**Films that contain nickel, calculated maximum atomic spin moment, surface energy and mean nearest-neighbour distance**

For 7 films that contain nickel, the maximum atomic spin moment, surface energy and mean nearest-neighbour distance were calculated with PBE using Quantum ESPRESSO 7.5. The results are given below.

| crystal | crystal structure | film | max. spin moment of an atom (μB) | surface energy (J/m²) | mean nearest-neighbour distance (Å) |
|---|---|---|---|---|---|
| Fe3Ni2(001) | Immm | 20.0 Å | 2.696 | 2.19 | 2.46 |
| Ni2Pt(010) | P2_1/m | 4.0 Å | 0.931 | 2.07 | 2.44 |
| FeNi3(111) | Cu3Au type | 4.1 Å | 2.932 | 2.02 | 2.42 |
| NiPd(100) | Pmmn | 9.4 Å | 0.938 | 1.77 | 2.50 |
| MnFeNiPd(100) | Ama2 | 4.3 Å | 3.846 | 1.54 | 2.43 |
| MgNiF4(100) | Cmmm | 9.9 Å | 1.665 | 0.57 | 1.98 |
| CdNiSe2(11-20) | R3m | 4.1 Å | 0.447 | 0.25 | 2.35 |

In most cases, a larger mean nearest-neighbour distance goes with a higher surface energy. The tendency does not hold for NiPd(100) and Ni2Pt(010). The mean nearest-neighbour distance of NiPd(100) is larger, 2.50 Å against 2.44 Å, but its surface energy, 1.77 J/m², is lower than that of Ni2Pt(010), 2.07 J/m². At 2.50 Å, the mean nearest-neighbour distance of NiPd(100) is the largest in the set. That of MgNiF4(100), 1.98 Å, is the smallest.